# Crystals that contain selenium compared by shear modulus and static permittivity

For 6 crystals that contain selenium, we calculated the shear modulus and static permittivity with PBE+D3(BJ) in VASP, and the results are listed in the table.

| crystal | structure | shear modulus (GPa) | static relative permittivity |
|---|---|---|---|
| ZnSe | P4/nmm | 21.07 | 13 |
| P2Se3 | P2_1/c | 15.13 | 12 |
| HfSeS | P-3m1 | 27.27 | 37 |
| Al2SeS | P-6m2 | 19.90 | 8 |
| MoSeS | P6_3mc | 44.30 | 14 |
| WMoSe4 | P-6m2 | 43.52 | 14 |

On the whole, shear modulus and static permittivity move in the same direction here. Crystals with a higher shear modulus mostly show a higher static permittivity. The tendency does not hold everywhere. Take MoSeS and HfSeS: MoSeS has the higher shear modulus, 44.30 GPa against 27.27 GPa, but its static permittivity of 14 is lower than the 37 of HfSeS. The shear modulus runs from 15.13 GPa for P2Se3 up to 44.30 GPa for MoSeS.